Calculated volume per atom and density of states near the Fermi level of crystals of space group Pmmm

For 20 crystals of space group Pmmm, we calculated the volume per atom and density of states near the Fermi level with PBEsol, using SIESTA 5.4.2, and collect the results in the following table.

```
crystal,volume per atom (Å³),DOS within 0.2 eV of the Fermi level (states/eV per atom)
NaLaSi4,20.9,0.53
GaIn3P4,20.2,0.36
Ta3AgPtW3,16.4,0.83
ZrTi3Si2Ge2,15.8,0.56
TiTaRe2,15.3,0.49
HfTi2NbSi4,15.3,0.57
Ti2AlCu,14.8,0.97
ZrTi2VSi4,14.7,0.58
NbPtSi2,14.4,0.57
Ru3Mo,14.0,0.97
Al3Co2CuW2,13.1,0.76
TiAl4CoNi2,12.8,0.68
CoNiPtW,12.7,1.31
Cu3Pt,12.3,0.34
AlCu3,12.0,0.28
ScNbH2,11.3,0.46
ScTaH2,11.2,0.38
Mg2Co3Ni3C2,10.6,0.63
HfTi3C2N2,10.3,0.28
ScVH2,10.1,0.56
```

Consider ScVH2 0.56 states/eV per atom, ScNbH2 0.46 states/eV per atom, ScTaH2 0.38 states/eV per atom. Here one element is exchanged for the one below it in the same group, and each exchange lowers the density of states near the Fermi level. Knowing the volume per atom of a crystal in this set tells one little about its density of states near the Fermi level.

It should be kept in mind that such calculations cannot tell whether every one of these crystals can actually be made. Some are known only on paper.